Current results on band gap and formation energy for crystals of space group Pmmn that contain oxygen

I have now computed band gap and formation energy for 11 crystals of space group Pmmn that contain oxygen with PBEsol, running Quantum ESPRESSO, and the results are collected in the following table. The mean atomic mass column is taken from the formulas and not from any of the runs.

```
crystal    band gap (eV)  formation energy (eV/atom)  mean atomic mass (u)
ZrHfO4               4.2                      -3.574                    56
Ca2Mg2OF6            4.6                      -3.520                    24
KTa3O8               3.2                      -2.812                    59
NaTa3O8              3.2                      -2.780                    58
LiTa3O8              3.1                      -2.773                    56
LiNb2O5              0.0                      -2.564                    34
Ta3AgO8              1.5                      -2.492                    65
Ta3CuO8              0.4                      -2.463                    61
Li2VAlO4             0.0                      -2.423                    19
SrCu2O3              0.0                      -1.384                    44
ZnCdO2               0.0                      -1.172                    52
```

On the whole, a lower formation energy is mostly found in the crystals whose band gap is larger. The trend fails for Ta3CuO8 and LiNb2O5. Ta3CuO8 leads in band gap, 0.4 eV to 0.0 eV, and yet its formation energy of -2.463 eV/atom is higher than the -2.564 eV/atom of LiNb2O5. I expect these band gaps to be on the low side, since PBEsol usually gives band gaps smaller than measured.